The electron affinity, band gap and ionisation energy shown below for 17 sheets that contain sulfur were calculated with LDA, with every run done in VASP 6.6.1. The atomic positions and cell shapes had already been relaxed with PBE+D3(BJ), not with the method used for these calculations.

| crystal | form | electron affinity (eV) | band gap (eV) | ionisation energy (eV) |
|---|---|---|---|---|
| GaS | 4 layers | 4.31 | 1.61 | 5.92 |
| PtSnS4 | single layer | 5.14 | 1.11 | 6.24 |
| Sb2S3 | 3 layers | 4.51 | 1.08 | 5.59 |
| ZrHf3S8 | 2 layers | 5.56 | 0.93 | 6.48 |
| Hf3SeS5 | single layer | 5.40 | 0.92 | 6.33 |
| Bi2Se2S | single layer | 5.32 | 0.86 | 6.17 |
| As4Se3S3 | single layer | 4.74 | 0.79 | 5.53 |
| Hf3TeS5 | single layer | 5.26 | 0.69 | 5.95 |
| PtS2 | 2 layers | 5.01 | 0.69 | 5.70 |
| ZrSnSe3S | single layer | 5.50 | 0.68 | 6.18 |
| Hf4Se3S5 | 3 layers | 5.48 | 0.58 | 6.06 |
| Hf2TiSnS8 | single layer | 5.98 | 0.54 | 6.51 |
| Bi2Te2S | 2 layers | 4.84 | 0.49 | 5.33 |
| ZrHf2Se3S3 | 2 layers | 5.48 | 0.46 | 5.94 |
| TiSn2S6 | single layer | 6.09 | 0.44 | 6.54 |
| HfSnS4 | single layer | 6.52 | 0.17 | 6.69 |
| HfTeS | single layer | 5.48 | 0.00 | 5.51 |

- At the two ends of the ionisation energy range stand HfSnS4, at the top with 6.69 eV, and Bi2Te2S, at the bottom with 5.33 eV.
- On the whole, the larger the electron affinity, the higher the ionisation energy.
- The rule does not hold for every pair. Although ZrHf2Se3S3 has the larger electron affinity (5.48 eV, compared with 5.14 eV for PtSnS4), its ionisation energy of 5.94 eV is lower than the 6.24 eV of PtSnS4.
- The tendency fails for HfTeS and GaS as well. Although HfTeS is the one with the larger electron affinity, at 5.48 eV versus 4.31 eV, its ionisation energy of 5.51 eV is lower than the 5.92 eV of GaS.
- If we split the table into crystals that contain tin and those that do not, the 5 in the first group have a mean ionisation energy of 6.43 eV and the rest a mean of 5.88 eV.